### Calculated volume per atom and density for a set of crystals of space group P-62m

UPET 0.3.1 calculations with PET-OMat-S give the volume per atom and density of the 9 crystals of space group P-62m listed here. The column of mean atomic mass follows directly from each formula.

\begin{tabular}{lrrr}
\hline
crystal & volume per atom (Å³) & density (g/cm³) & mean atomic mass (u) \\
\hline
K5AgS3 & 33.86 & 2.18 & 44 \\
K5AgSe3 & 37.79 & 2.64 & 60 \\
TiMoGe & 15.90 & 7.53 & 72 \\
K5AgTe3 & 44.99 & 2.81 & 76 \\
V3Sb2Se3 & 20.52 & 6.41 & 79 \\
CrFePt2P2 & 14.12 & 10.98 & 93 \\
Zr6MnTe2 & 21.36 & 7.41 & 95 \\
Zr6NiTe2 & 21.39 & 7.43 & 96 \\
HfFeGe & 15.42 & 11.02 & 102 \\
\hline
\end{tabular}

A higher density tends to go with a smaller volume per atom. K5AgTe3 and K5AgS3 run against this trend. The density of K5AgTe3 is higher (2.81 g/cm³ against 2.18 g/cm³), but its volume per atom is larger (44.99 Å³ against 33.86 Å³). Despite a larger volume per atom, K5AgTe3 exceeds K5AgS3 in density since its mean atomic mass, 76 u, is higher than 44 u. Zr6NiTe2 likewise departs from the trend relative to V3Sb2Se3, combining a higher density (7.43 g/cm³ vs. 6.41 g/cm³) with a larger volume per atom (21.39 Å³ vs. 20.52 Å³). Zr6NiTe2 has more volume per atom than V3Sb2Se3, yet a higher density. The reason is its mean atomic mass of 96 u, compared with 79 u. Among these crystals, K5AgTe3 shows the largest volume per atom and CrFePt2P2 the smallest, with 44.99 Å³ and 14.12 Å³. Down the group, the volume per atom rises at each step: K5AgS3 33.86 Å³, K5AgSe3 37.79 Å³, K5AgTe3 44.99 Å³.